## Mean nearest-neighbour distance, band gap and formation energy of crystals of three elements: calculated values

Below are the mean nearest-neighbour distance, band gap and formation energy of 8 crystals of three elements, all calculated with PBE+D3(BJ) using CP2K.

```
crystal   structure  mean nearest-neighbour distance (Å)  band gap (eV)  formation energy (eV/atom)
RbIF2          R-3m                                2.317           2.40                     -1.9358
Lu2HgS4      spinel                                2.592           0.30                     -1.6785
Sr2IN          R-3m                                2.846           1.91                     -1.3261
ZnHgCl4       P-4m2                                2.422           2.20                     -0.9638
AlBiS3          R3c                                2.458           1.22                     -0.7913
GeSnSe4         I-4                                2.425           1.05                     -0.2296
Ga3SbAs2      I-4m2                                2.510           0.00                     -0.2038
ZnSnAs2         R3m                                2.514           0.00                     -0.0949
```

Crystals with a higher formation energy mostly have a smaller band gap. An exception to this is ZnHgCl4. Its formation energy (-0.9638 eV/atom) is higher than that of Lu2HgS4 (-1.6785 eV/atom), yet its band gap (2.20 eV) is larger than the 0.30 eV of Lu2HgS4.

As a rule, PBE+D3(BJ) gives band gaps smaller than those found by measurement.